# Band gap, electron affinity and ionisation energy of films that contain bismuth

This table reports calculated band gap, electron affinity and ionisation energy for 10 films that contain bismuth. The calculations used LAK in VASP. Before these calculations, all structures were relaxed with r2SCAN.

```
crystal            crystal structure    film  band gap (eV)  electron affinity (eV)  ionisation energy (eV)
KBiS2(11-20)                    R-3m  10.2 Å           1.56                    2.95                   4.514
KMgBi(100)                    P4/nmm  12.2 Å           0.50                    3.04                   3.536
Ca2AuBi(110)                 Heusler  10.6 Å           0.24                    3.14                   3.379
Al2InBi2As(010)                   Cm   8.9 Å           1.03                    3.57                   4.596
InBiTe2(11-20)                  R-3m   9.0 Å           0.36                    3.76                   4.127
BiSI(010)                       Pnma   8.4 Å           2.51                    3.81                   6.320
Ge2BiSbTe5(010)                   Cm  12.1 Å           0.69                    3.86                   4.546
TiCoBi(110)             half-Heusler   6.3 Å           0.20                    4.00                   4.202
Al3GaBiAs3(11-20)                R3m  10.3 Å           0.76                    4.02                   4.784
MgBi2O6(100)                P4_2/mnm   9.7 Å           0.98                    7.24                   8.216
```

Crystals with a larger band gap tend to have a higher ionisation energy. KBiS2(11-20) and Al3GaBiAs3(11-20) run counter to this trend. The band gap is 1.56 eV for KBiS2(11-20) and 0.76 eV for Al3GaBiAs3(11-20), whereas the ionisation energy is 4.514 eV and 4.784 eV, so that the ionisation energy of KBiS2(11-20) is lower despite its larger band gap.